The elastic constant C11, minimum optical phonon frequency and elastic constant C13 in this table were calculated for 10 crystals of space group I4/mmm with PET-MAD-S 1.6. The calculations were run in UPET.

```
crystal   C11 (GPa)  min. optical phonon at Γ (cm⁻¹)  C13 (GPa)
V2Al          213.7                           225.94       98.7
Ba2ZnH6        79.2                          -385.20       25.9
ZrHf3N4       520.1                           117.19       77.4
BaRh2Sb2       97.5                            73.56       46.3
Bi2SO2        173.0                            26.04       44.4
Al3Mo2        178.9                           144.39       85.4
V2In          190.0                           173.41      110.1
WGe2          319.9                           168.10       81.8
PtBi2          74.5                            22.90       26.1
V2Ga          185.6                           216.69      119.6
```

- Taken as a whole, the table shows a tendency for the elastic constant C13 to be higher in crystals whose minimum optical phonon frequency is higher.
- Not every pair follows the pattern. For V2Al and V2In, the minimum optical phonon frequencies are 225.94 cm⁻¹ and 173.41 cm⁻¹, so V2Al has the higher minimum optical phonon frequency, yet the elastic constants C13 are 98.7 GPa and 110.1 GPa, and the elastic constant C13 of V2Al is the lower one.
- The series V2Al 98.7 GPa, V2Ga 119.6 GPa, V2In 110.1 GPa replaces one element by the next heavier one in its group, yet the elastic constant C13 does not change in one direction throughout.
- For the 3 crystals in the table that contain vanadium, the mean elastic constant C13 comes to 109.5 GPa. The remaining crystals have a mean of 55.3 GPa.
- Among these crystals, V2Ga has the highest elastic constant C13, at 119.6 GPa, and Ba2ZnH6 the lowest, at 25.9 GPa.

When reading the phonon table, a negative frequency should be taken as an imaginary one. Its presence means that this form of the structure is not stable.